Point defects in crystals that contain zinc and their computed change in volume per atom, substitution energy, gap between filled and empty levels and distance to the site's neighbours

Using the unnamed code with r2SCAN+D3(BJ), the change in volume per atom, substitution energy, gap between filled and empty levels and distance to the site's neighbours were calculated for 8 point defects in crystals that contain zinc, and the table below presents them side by side.

| crystal | crystal structure | defect | change in volume (%) | substitution energy (eV) | gap between filled and empty levels (eV) | mean distance to neighbours (Å) |
|---|---|---|---|---|---|---|
| ZnS | wurtzite | Ca-doped, cell of 36 atoms | 2.702 | -1.77 | 2.81 | 2.62 |
| Zn3N2 | Ia-3 | Li-doped, cell of 40 atoms | -0.750 | -0.45 | 0.00 | 2.12 |
| Cu2ZnSnS4 | I-4 | O-doped, cell of 32 atoms | -1.706 | -0.39 | 0.43 | 2.24 |
| ZnHg3Se2S2 | Pmm2 | As-doped, cell of 32 atoms | -0.403 | 1.49 | 0.00 | 2.49 |
| Zn4BeTe2Se3 | Imm2 | Ga-doped, cell of 30 atoms | 1.316 | 1.55 | 0.00 | 2.64 |
| Zn2TeSe | P2 | P-doped, cell of 24 atoms | -1.251 | 1.64 | 0.00 | 2.33 |
| ZnGa2O4 | spinel | As-doped, cell of 28 atoms | 2.466 | 4.23 | 1.46 | 2.12 |
| Zn2PN3 | Cmc2_1 | Sb-doped, cell of 36 atoms | 6.688 | 6.09 | 1.79 | 2.30 |

If we order the crystals by gap between filled and empty levels, we see that those with a larger gap between filled and empty levels mostly also have a larger change in volume per atom, though not in every case. Compare O-doped Cu2ZnSnS4 with As-doped ZnHg3Se2S2: O-doped Cu2ZnSnS4 has the larger gap between filled and empty levels, 0.43 eV against 0.00 eV, while its change in volume per atom of -1.706 % is smaller than the -0.403 % of As-doped ZnHg3Se2S2. Grouping the table in two, the 3 crystals that contain selenium reach a mean gap between filled and empty levels of 0.00 eV, and the other crystals one of 1.30 eV.

All defects are taken to be neutral, and the energies are given for atoms exchanged with the pure elements.